The table collects calculated volume per atom and density for 11 crystals that contain antimony. The method was CHGNet 0.3.0, and the program the chgnet package. Note the difference in kind: the mean atomic mass comes from the formula, not from the calculations.

| crystal | volume per atom (Å³) | density (g/cm³) | mean atomic mass (u) |
|---|---|---|---|
| MnPtSb (half-Heusler) | 20.443 | 10.07 | 124 |
| MnIrSb (half-Heusler) | 19.429 | 10.51 | 123 |
| GdCuSb2 (P4/nmm) | 23.321 | 8.27 | 116 |
| AuSbSeS (Amm2) | 22.507 | 7.93 | 107 |
| NiSb2 (Pnnm) | 21.634 | 7.73 | 101 |
| Al3InSb4 (R3m) | 31.418 | 4.51 | 85 |
| Ga2SbAs (P-4m2) | 26.713 | 5.22 | 84 |
| AlIn2SbP2 (Imm2) | 27.007 | 4.51 | 73 |
| AlB3Sb4 (P-43m) | 20.969 | 5.41 | 68 |
| Ti3Sb (Pm-3n) | 17.852 | 6.17 | 66 |
| K3Sb (P6_3/mmc) | 43.910 | 2.26 | 60 |

By and large, the volume per atom falls as the density rises in this table, so that a higher density usually means a smaller volume per atom. Compare GdCuSb2 with AlB3Sb4. The density of GdCuSb2 is 8.27 g/cm³, that of AlB3Sb4 5.41 g/cm³, and yet the volume per atom of GdCuSb2 (23.321 Å³) is larger than that of AlB3Sb4 (20.969 Å³). Why is GdCuSb2 denser than AlB3Sb4 when its volume per atom is larger? Its atoms are heavier on average, 116 u compared with 68 u, and since density is mean atomic mass over volume per atom, that accounts for the difference. Looking down the column for volume per atom, we find the largest value for K3Sb (43.910 Å³) and the smallest for Ti3Sb (17.852 Å³).